## A table of band gap on the k-point mesh and maximum atomic spin moment for crystals that contain vanadium

The following table collects band gap on the k-point mesh and maximum atomic spin moment for 13 crystals that contain vanadium. These are calculated values, obtained with PBE+U using VASP. Gaps under 0.1 eV are given as zero.

```
crystal,structure,gap on the k-point mesh (eV),max. spin moment of an atom (μB)
Cs3LaV2O8,P2_1/m,3.70,0.00
BaVAgF6,P-31c,2.46,1.90
Sr2VAs2O9,Cc,1.84,1.06
VPbBO4,Cmce,1.37,1.91
ScV3CoO8,Cc,1.36,2.68
YV3CuO8,P3m1,0.85,1.09
TiVO3,R3c,0.82,2.45
VZnNi4O8,F-43m,0.00,1.70
LaVNi2O7,Pmmn,0.00,1.80
VMn3TlO6,Cm,0.00,4.55
Sr4TiV3O12,C2/m,0.00,1.02
VCuBiO4,P4_322,0.00,1.03
TiVCoO4,Imma,0.00,2.62
```

Knowing the band gap on the k-point mesh of a crystal here tells us little about its maximum atomic spin moment.